Calculated surface energy and mean nearest-neighbour distance of films with (100) faces

The following table holds calculated surface energy and mean nearest-neighbour distance for 17 films with (100) faces. UPET was used with PET-OMat-S for all of them.

| crystal | crystal structure | film | surface energy (J/m²) | mean nearest-neighbour distance (Å) |
|---|---|---|---|---|
| In3SbAs2(100) | I-4m2 | 4.4 Å | 0.3 | 2.666 |
| SrCu2Sb2(100) | P4/nmm | 11.5 Å | 0.5 | 2.744 |
| Pd2SiGe(100) | Pmn2_1 | 3.5 Å | 1.0 | 2.362 |
| NiPdSiGe(100) | Pmn2_1 | 10.0 Å | 1.2 | 2.355 |
| PdIr4(100) | C2/m | 4.0 Å | 2.5 | 2.636 |
| ZnCd2S3(100) | C2 | 18.0 Å | 0.4 | 2.422 |
| FeNi(100) | C2 | 6.0 Å | 2.0 | 2.464 |
| LiMnAs(100) | P4/nmm | 5.7 Å | 0.7 | 2.454 |
| AlGa4AsP4(100) | Imm2 | 7.8 Å | 0.7 | 2.372 |
| RhTe2(100) | Pnnm | 5.4 Å | 0.8 | 2.565 |
| Co2C(100) | Pnnm | 8.6 Å | 2.2 | 1.883 |
| AlGa2As2N(100) | Imm2 | 7.4 Å | 0.5 | 2.187 |
| NbVN2(100) | Imm2 | 5.7 Å | 2.6 | 2.016 |
| Ru5Si3(100) | Pbam | 13.0 Å | 2.4 | 2.412 |
| VWSi4(100) | Cmmm | 11.2 Å | 2.0 | 2.554 |
| HfTi3(100) | Imm2 | 4.5 Å | 1.7 | 2.747 |
| HfNiSi2(100) | Pmn2_1 | 5.7 Å | 1.3 | 2.446 |

HfTi3(100) has the largest mean nearest-neighbour distance, with 2.747 Å. Co2C(100) has the smallest, with 1.883 Å. Compare the mean nearest-neighbour distance with the surface energy. No clear pattern appears. Compare FeNi(100) with LiMnAs(100). The mean nearest-neighbour distance is almost equal, 2.464 Å against 2.454 Å. The surface energy is not, 2.0 J/m² against 0.7 J/m².